**Table of longitudinal speed of sound, bulk modulus and estimated Vickers hardness for elemental crystals**

Here 13 elemental crystals are listed with longitudinal speed of sound, bulk modulus and estimated Vickers hardness. These values were calculated in UPET with PET-OMat-S.

| crystal | structure | longitudinal speed of sound (km/s) | bulk modulus (GPa) | estimated Vickers hardness (GPa) |
|---|---|---|---|---|
| C | Ia-3 | 17.59 | 389.82 | 79.9 |
| C | P4_32_12 | 17.54 | 401.10 | 77.2 |
| C | diamond | 17.59 | 424.31 | 74.5 |
| C | R-3 | 16.70 | 351.92 | 71.2 |
| Si | diamond | 8.52 | 86.41 | 9.0 |
| Si | R-3 | 7.68 | 77.26 | 8.3 |
| Si | C2/m | 8.22 | 79.26 | 7.8 |
| Si | Ia-3 | 7.71 | 82.45 | 7.7 |
| Si | Cmcm | 7.99 | 74.85 | 6.8 |
| Ge | diamond | 4.71 | 55.53 | 6.3 |
| Ge | Cmcm | 4.46 | 47.27 | 5.2 |
| Ge | Ia-3 | 4.21 | 53.52 | 5.1 |
| Sn | diamond | 3.27 | 33.85 | 2.7 |

Crystals with a higher bulk modulus mostly have a higher longitudinal speed of sound as well. The rule has exceptions. One exception is C (P4_32_12). Its bulk modulus of 401.10 GPa exceeds the 389.82 GPa of C (Ia-3). Its longitudinal speed of sound, 17.54 km/s, is nevertheless lower than the 17.59 km/s of C (Ia-3). Of the crystals in the table, C (diamond) has the highest bulk modulus, at 424.31 GPa. The lowest bulk modulus belongs to Sn, at 33.85 GPa. Split the table by whether the crystals contain carbon. The 4 that do have a mean bulk modulus of 391.79 GPa. The others have a mean of 65.60 GPa.